# On the transverse speed of sound, density and longitudinal speed of sound of crystals that contain iridium

In the table that follows, 11 crystals that contain iridium are listed together with their transverse speed of sound, density and longitudinal speed of sound, as calculated with PET-MAD-S 1.6 in UPET. Calculations of this kind do not show whether all of these crystals can be made, and some of them exist only on paper.

```
crystal       structure  transverse speed of sound (km/s)  density (g/cm³)  longitudinal speed of sound (km/s)
IrWO5              Amm2                              3.23              8.3                               6.249
TiAlIrRu           P4mm                              3.23             10.9                               5.676
ScTiIr4           F-43m                              2.52             14.7                               4.993
IrSi              P2_13                              2.39             13.7                               4.813
PtRhIr2            P4mm                              2.71             19.7                               4.791
Sc4Zn2CuIr         R-3m                              2.61              6.7                               4.748
Cu3Ir        Cu3Au type                              2.41             13.0                               4.732
AgIr2W           P4/mmm                              2.19             18.2                               4.130
Ir3TeSe5             Cm                              2.19              9.9                               3.971
Ir3Te5Se             Cm                              2.16             10.1                               3.869
La2Ga4Pd3Ir        P4mm                              1.33              9.1                               3.687
```

As a rule, though not without exceptions, the crystals with the higher transverse speeds of sound are also those with the higher longitudinal speeds of sound. The tendency does not hold for PtRhIr2 and ScTiIr4. Here PtRhIr2 has the higher transverse speed of sound (2.71 km/s, against 2.52 km/s for ScTiIr4), but its longitudinal speed of sound, 4.791 km/s, is lower than the 4.993 km/s found for ScTiIr4.